# Minimum direct gap, electron affinity and ionisation energy of films that contain tellurium

This table covers minimum direct gap, electron affinity and ionisation energy for 19 films that contain tellurium. The numbers come from calculations. They were run in VASP 6.6.1 with HSE06. The structures came from an earlier relaxation. That relaxation used r2SCAN.

```
crystal            crystal structure    film  minimum direct gap (eV)  electron affinity (eV)  ionisation energy (eV)
InBiTe2(11-20)                  R-3m   9.0 Å                    0.717                    3.76                     4.3
Pb4Te2SeS(010)                  C2/m   6.6 Å                    0.581                    4.24                     4.6
Sn2Te5(010)                     C2/m   6.4 Å                    0.414                    4.37                     4.6
PbTe(010)                  NiAs type  15.5 Å                    0.828                    4.15                     5.0
Sc2GeTe4(100)                  I-4m2   8.8 Å                    1.173                    3.85                     5.0
GaHgSbTe(11-20)                  R3m   6.6 Å                    1.256                    4.35                     5.3
CdPb4Te4S(11-20)                 R3m   4.4 Å                    1.944                    3.42                     5.3
Cd2TeSe(100)                  P4/nmm   8.3 Å                    1.719                    3.62                     5.3
ZnHg2Te3(010)                   Imm2  20.6 Å                    1.024                    4.34                     5.4
ZnHg4Te5(11-20)                  R3m   6.8 Å                    1.522                    3.90                     5.4
Zn5TeS4(100)                   I-4m2   7.8 Å                    2.413                    3.17                     5.6
GaInTeS2(010)                   Imm2  15.0 Å                    2.763                    3.03                     5.7
Cd2HgTe2Se(11-20)               P3m1   9.0 Å                    1.758                    4.04                     5.8
ZnCd4Te5(11-20)                  R3m   9.1 Å                    2.230                    3.57                     5.8
Mg2Cd3Te5(11-20)                 R3m   6.9 Å                    2.584                    3.36                     5.9
CdHgTeS(11-20)                  P3m1   8.7 Å                    1.883                    4.14                     6.0
Cd4Te2SeS(11-20)                 R3m   8.8 Å                    2.182                    3.85                     6.0
Cd2TeS(11-20)                    R3m   6.5 Å                    2.357                    3.68                     6.0
Cs2TeCl6(111)                  Fm-3m  18.1 Å                    3.634                    3.10                     6.7
```

The electron affinity and the minimum direct gap tend to move in opposite directions. A larger electron affinity usually comes with a smaller minimum direct gap. An exception is CdHgTeS(11-20) compared with InBiTe2(11-20). Its electron affinity is larger: 4.14 eV versus 3.76 eV. Its minimum direct gap is larger: 1.883 eV versus 0.717 eV. Consider the crystals that contain mercury. There are 5 of them. On average their electron affinity is 4.15 eV, against 3.66 eV for the others.